I ran r2SCAN calculations in VASP 6.6.1 for 13 crystals that contain arsenic, and the table gives the resulting band gap and density. The mean atomic mass follows from the formula alone and was not calculated.

```
crystal     structure  band gap (eV)  mean atomic mass (u)  density (g/cm³)
ZnSbAsO        P4/nmm           0.00                    70             6.78
BaCd2As2        P-3m1           0.70                   102             6.13
Ga2AsN           P3m1           0.00                    57             5.66
Ga4SbAs2N        Pmm2           0.00                    71             5.64
CdSnAs2          Aem2           0.00                    95             5.54
GaBAsN           P3m1           0.00                    42             5.50
InB3As2N2         R3m           0.00                    41             5.43
AlInSbAs       Pmn2_1           0.47                    85             4.93
MgGa2SiAs4        I-4           0.93                    61             4.42
Cs4CdAsP          R3m           0.92                   107             3.77
Al2Ga4AsP5         P1           1.83                    47             3.76
K4HgAsP           R3m           1.18                    66             2.97
AlAsO4            I-4           5.27                    28             2.81
```

A mean band gap of 2.52 eV is found for the 3 crystals that contain aluminium, compared with 0.37 eV for the remainder. On the whole, the band gap runs against the density: where the density is higher, the band gap is usually smaller. One departure from the trend: BaCd2As2 has a higher density than InB3As2N2 (6.13 g/cm³ versus 5.43 g/cm³), while its band gap is larger (0.70 eV versus 0.00 eV).